**Elastic constant C33, Debye temperature and Poisson's ratio across crystals of space group P3m1**

The table below lists elastic constant C33, Debye temperature and Poisson's ratio for 10 crystals of space group P3m1. These are calculated values, obtained with Stillinger-Weber using LAMMPS 22 Jul 2025.

<table>
<tr><th>crystal</th><th>C33 (GPa)</th><th>elastic Debye temperature (K)</th><th>Poisson's ratio</th></tr>
<tr><td>HgZnTe2</td><td>69.4</td><td>166.51</td><td>0.341</td></tr>
<tr><td>HgCdTe2</td><td>69.6</td><td>161.46</td><td>0.322</td></tr>
<tr><td>Hg4Se3S</td><td>87.5</td><td>174.01</td><td>0.339</td></tr>
<tr><td>Cd8Te4SeS3</td><td>92.3</td><td>230.43</td><td>0.275</td></tr>
<tr><td>Cd4Hg2Se5S</td><td>97.4</td><td>227.68</td><td>0.282</td></tr>
<tr><td>Cd4TeS3</td><td>107.5</td><td>277.90</td><td>0.255</td></tr>
<tr><td>CdHg4S5</td><td>110.7</td><td>222.74</td><td>0.321</td></tr>
<tr><td>Cd5HgSe2S4</td><td>111.5</td><td>277.36</td><td>0.256</td></tr>
<tr><td>Zn2Cd4SeS5</td><td>129.0</td><td>322.61</td><td>0.278</td></tr>
<tr><td>Zn4SeS3</td><td>133.9</td><td>310.46</td><td>0.347</td></tr>
</table>

Zn4SeS3 has the highest elastic constant C33, at 133.9 GPa, while HgZnTe2 has the lowest, at 69.4 GPa. On the whole, the Debye temperature rises along with the elastic constant C33: where the elastic constant C33 is higher, the Debye temperature is usually higher too. CdHg4S5 goes against this. Its elastic constant C33 is higher than that of Cd8Te4SeS3 (110.7 GPa against 92.3 GPa), yet its Debye temperature is lower (222.74 K against 230.43 K). The 4 crystals that contain tellurium have a mean elastic constant C33 of 84.7 GPa, while the rest average 111.7 GPa.